The table lists the layer spacing, interlayer binding energy and band gap of 12 sheets that contain sulfur, calculated with r2SCAN+D3(BJ) in VASP.

```
crystal                            form  layer spacing (Å)  binding energy of the two layers (J/m²)  band gap (eV)
MoTeS            turned 180°, Te over S             7.1876                                     0.30          0.000
SnSeS           turned 180°, Se over Se             6.0940                                     0.28          1.132
GaS                  parallel, S over S             8.4135                                     0.17          2.576
GaInSeS             parallel, Se over S             8.7610                                     0.16          1.759
Bi2Te2S          turned 180°, Te over S            10.2577                                     0.30          0.951
GaInS2               parallel, S over S             8.6546                                     0.16          1.993
SnS2     turned 180°, S over a deeper S             5.9892                                     0.27          1.854
Bi2S3            turned 180°, S over Bi             9.4172                                     0.29          1.150
SnTeS            turned 180°, Te over S             7.1131                                     0.19          0.000
HfSeS           turned 180°, Se over Hf             6.1376                                     0.30          1.126
TaS2          parallel, S over a hollow             6.1202                                     0.42          0.000
In2SeS              parallel, S over Se             9.0503                                     0.15          1.765
```

TaS2 has the highest interlayer binding energy in the table, 0.42 J/m². The lowest is that of In2SeS, 0.15 J/m². The table shows a broad inverse relation between band gap and interlayer binding energy: a larger band gap usually accompanies a lower interlayer binding energy. The trend does not hold for GaS relative to In2SeS: band gap 2.576 eV against 1.765 eV, interlayer binding energy 0.17 J/m² against 0.15 J/m². The crystal with the larger band gap thus has the higher interlayer binding energy. The 3 crystals that contain indium have a mean interlayer binding energy of 0.16 J/m², the remaining ones 0.28 J/m².